The table lists band gaps for 15 crystals that contain oxygen, calculated with PBEsol in SIESTA 5.4.2. The crystal structures had been relaxed with r2SCAN before these calculations. Mean atomic mass comes from the formula, not from the calculations.

```json
[
  {"crystal": "Ba4Zr3TiO12", "structure": "P4/mmm", "band gap (eV)": 1.79, "mean atomic mass (u)": 53.1},
  {"crystal": "ScAl2GaO6", "structure": "P-3m1", "band gap (eV)": 3.42, "mean atomic mass (u)": 26.5},
  {"crystal": "LaLuY2O6", "structure": "I-42m", "band gap (eV)": 2.81, "mean atomic mass (u)": 58.8},
  {"crystal": "Ca6SiSnO2", "structure": "P4/mmm", "band gap (eV)": 0.00, "mean atomic mass (u)": 41.9},
  {"crystal": "In2CdGeO6", "structure": "P-6m2", "band gap (eV)": 0.00, "mean atomic mass (u)": 51.1},
  {"crystal": "Lu2MgTiO6", "structure": "P4/mmm", "band gap (eV)": 2.00, "mean atomic mass (u)": 51.8},
  {"crystal": "NaNbO3", "structure": "Cmcm", "band gap (eV)": 1.69, "mean atomic mass (u)": 32.8},
  {"crystal": "SrSc2FeO6", "structure": "R-3", "band gap (eV)": 0.00, "mean atomic mass (u)": 32.9},
  {"crystal": "ZrHf2SiO8", "structure": "Pm", "band gap (eV)": 2.51, "mean atomic mass (u)": 50.4},
  {"crystal": "Hf2SiPbO8", "structure": "Pm", "band gap (eV)": 1.27, "mean atomic mass (u)": 60.0},
  {"crystal": "HfO2", "structure": "I4_1/amd", "band gap (eV)": 4.33, "mean atomic mass (u)": 70.2},
  {"crystal": "SiO2", "structure": "Cc", "band gap (eV)": 5.94, "mean atomic mass (u)": 20.0},
  {"crystal": "Y3TiO6", "structure": "P-62m", "band gap (eV)": 0.00, "mean atomic mass (u)": 41.1},
  {"crystal": "TaSbO5", "structure": "Cmmm", "band gap (eV)": 0.26, "mean atomic mass (u)": 54.7},
  {"crystal": "LaSc2AlO6", "structure": "Pmn2_1", "band gap (eV)": 3.54, "mean atomic mass (u)": 35.2}
]
```

Similar mean atomic mass does not mean similar band gap: In2CdGeO6 and ZrHf2SiO8 have 51.1 u and 50.4 u, yet 0.00 eV and 2.51 eV. In this set, band gap shows no clear dependence on mean atomic mass.